## Maximum atomic spin moment and maximum gap near the Fermi level for a set of point defects in crystals that contain aluminium

Each of the 11 point defects in crystals that contain aluminium below was calculated with LDA in CP2K, and the table gives the resulting maximum atomic spin moment and maximum gap near the Fermi level. All structures used here come from an earlier relaxation with PBEsol.

| crystal | crystal structure | defect | max. spin moment of an atom (μB) | max. gap near the Fermi level (eV) |
|---|---|---|---|---|
| AlGaO3 | R3 | Ga vacancy (6-fold site), cell of 39 atoms | 0.323 | 3.703 |
| AlN | wurtzite | Ge-doped, cell of 36 atoms | 0.385 | 3.355 |
| ScAl2GaO6 | R3 | Ge-doped, cell of 40 atoms | 0.506 | 2.986 |
| GaAl3N4 | P-43m | Ga vacancy, cell of 31 atoms | 0.666 | 2.702 |
| Al3GaB2N6 | Cm | Sn-doped, cell of 36 atoms | 0.390 | 2.376 |
| Al3GaO6 | Cm | P-doped, cell of 30 atoms | 0.602 | 2.324 |
| AlB3N4 | Amm2 | N vacancy (next to 4 B), cell of 47 atoms | 0.432 | 2.014 |
| AlIn3O6 | R3 | Cd-doped, cell of 40 atoms | 0.121 | 1.545 |
| AlGaS3 | R3c | Ga vacancy, cell of 39 atoms | 0.140 | 1.532 |
| AlPO4 | I-4 | Cu interstitial, −1.5% biaxial strain in the (001) plane, cell of 49 atoms | 0.835 | 1.308 |
| Al2AsP | R3m | Al-on-As antisite, +1.2% biaxial strain in the (0001) plane, cell of 28 atoms | 0.629 | 0.534 |

Of the crystals in the table, the Cu interstitial in AlPO4 has the largest maximum atomic spin moment, 0.835 μB, and Cd-doped AlIn3O6 the smallest, 0.121 μB. The maximum gaps near the Fermi level do not follow the maximum atomic spin moments in any clear way in these data.